Band gap and effective electron mass for a set of crystals of space group P1

For 6 crystals of space group P1 we tabulate the band gap and effective electron mass. These are computed results, obtained with SCAN using VASP 6.6.1. The geometries used here come from an earlier relaxation with PBEsol. Unlike the other columns, the mean atomic mass is fixed by the formula and was not computed.

| crystal | mean atomic mass (u) | band gap (eV) | electron mass (mₑ) |
|---|---|---|---|
| Te2Se7 | 89.78 | 0.4 | 0.1 |
| YSc2AlN4 | 32.73 | 0.8 | 0.3 |
| Zn6AlGa2BN8 | 37.87 | 1.0 | 0.3 |
| Zn4SiGe2SnN8 | 41.60 | 2.0 | 0.2 |
| Si2GeSnO8 | 31.29 | 3.8 | 0.7 |
| HfSiCO6 | 34.95 | 5.3 | 1.9 |

The effective electron mass ranges from 0.1 mₑ for Te2Se7 up to 1.9 mₑ for HfSiCO6. As a general trend, a crystal with a larger band gap tends to have a larger effective electron mass too. Compare Zn4SiGe2SnN8 with YSc2AlN4. The band gap is 2.0 eV for Zn4SiGe2SnN8 and 0.8 eV for YSc2AlN4, so Zn4SiGe2SnN8 has the larger band gap, but its effective electron mass is smaller: 0.2 mₑ against 0.3 mₑ.